## Shear modulus, elastic constant C11 and formation energy of crystals that contain gallium

In this experiment 14 crystals that contain gallium were calculated with PET-MAD-S 1.6 in UPET 0.3.1, and their shear modulus, elastic constant C11 and formation energy are set out below.

| crystal | shear modulus (GPa) | C11 (GPa) | formation energy (eV/atom) |
|---|---|---|---|
| Cs2LiGaH6 (P-3m1) | 12 | 34.59 | -0.23 |
| Rb4VGaF12 (P-3m1) | 12 | 51.22 | -3.09 |
| Li2MgGa (P6_3/mmc) | 14 | 73.71 | -0.19 |
| Ga4Sb3As (P-43m) | 32 | 81.04 | -0.27 |
| Na2Ga3 (I4/mmm) | 12 | 82.15 | -0.17 |
| Al5GaSb6 (P31m) | 28 | 93.13 | -0.25 |
| Al2Ga3SbAs4 (R3m) | 37 | 115.18 | -0.42 |
| GaSb (rock salt) | 22 | 135.15 | 0.06 |
| Ga2CuPS2 (I-4m2) | 38 | 138.80 | -0.65 |
| VGaC2 (R3m) | 66 | 283.78 | 0.26 |
| YSc2Ga2N5 (R-3m) | 96 | 387.04 | -1.31 |
| GaAlN2 (R3m) | 122 | 397.18 | -1.15 |
| Ga2InN3 (I4/mmm) | 119 | 420.96 | -0.03 |
| Sc3GaN4 (R-3m) | 131 | 429.23 | -1.71 |

The elastic constant C11 and the shear modulus broadly go together: crystals whose elastic constant C11 is higher mostly have a higher shear modulus. The tendency fails for Na2Ga3 relative to Li2MgGa: the elastic constant C11 is higher for Na2Ga3 (82.15 GPa, as against 73.71 GPa), whereas the shear modulus is lower (12 GPa, as against 14 GPa). The 4 crystals that contain nitrogen have a mean elastic constant C11 of 408.60 GPa, the remainder one of 108.88 GPa.